## Table of surface energy, mean nearest-neighbour distance, work function and density of states near the Fermi level for films with (11-20) faces

Consider 13 films with (11-20) faces. For each of them, surface energy, mean nearest-neighbour distance, work function and density of states near the Fermi level were calculated with PBEsol, using Quantum ESPRESSO 7.5, and the results are collected in the table.

| crystal | crystal structure | film | surface energy (J/m²) | mean nearest-neighbour distance (Å) | work function (eV) | DOS within 0.2 eV of the Fermi level (states/eV per atom) |
|---|---|---|---|---|---|---|
| TiB2(11-20) | P6/mmm | 9.1 Å | 4.4 | 1.9252 | 4.64 | 0.46 |
| ZrHfC2(11-20) | R-3m | 8.2 Å | 3.7 | 2.2390 | 3.69 | 0.43 |
| Hf4C3N(11-20) | R-3m | 6.5 Å | 3.7 | 2.1300 | 3.35 | 0.32 |
| RhRu(11-20) | R-3m | 4.0 Å | 3.0 | 2.4937 | 4.57 | 1.49 |
| NiRu2(11-20) | P-3m1 | 5.3 Å | 3.0 | 2.4585 | 4.62 | 1.44 |
| HfWN2(11-20) | P-6m2 | 5.8 Å | 2.7 | 2.0819 | 4.15 | 0.62 |
| TiN(11-20) | WC type | 7.2 Å | 2.6 | 2.0145 | 3.91 | 0.62 |
| FeCu(11-20) | R-3m | 7.4 Å | 2.3 | 2.4061 | 4.27 | 0.85 |
| WSiC2(11-20) | R3m | 7.7 Å | 2.2 | 1.8868 | 4.70 | 0.40 |
| Co2NiSi6(11-20) | P-3m1 | 5.6 Å | 1.9 | 2.2809 | 4.90 | 0.52 |
| YSc2(11-20) | R-3m | 6.7 Å | 1.2 | 3.1290 | 3.05 | 2.04 |
| Cr2SbTe(11-20) | P-6m2 | 8.0 Å | 0.9 | 2.6661 | 4.46 | 0.56 |
| Si5GeC2(11-20) | R3m | 8.2 Å | 0.8 | 2.0711 | 4.64 | 0.16 |

Next, set density of states near the Fermi level against mean nearest-neighbour distance. On the whole, the crystals with a higher density of states near the Fermi level are those with a larger mean nearest-neighbour distance. Compare TiN(11-20) with ZrHfC2(11-20). With 0.62 states/eV per atom against 0.43 states/eV per atom, TiN(11-20) has the higher density of states near the Fermi level, and still its mean nearest-neighbour distance is smaller: 2.0145 Å against 2.2390 Å.

Another exception appears with TiB2(11-20) and Hf4C3N(11-20): TiB2(11-20) has the higher density of states near the Fermi level (0.46 states/eV per atom against 0.32 states/eV per atom), yet its mean nearest-neighbour distance is smaller than that of Hf4C3N(11-20) (1.9252 Å against 2.1300 Å). The density of states near the Fermi level ranges from 0.16 states/eV per atom for Si5GeC2(11-20) up to 2.04 states/eV per atom for YSc2(11-20).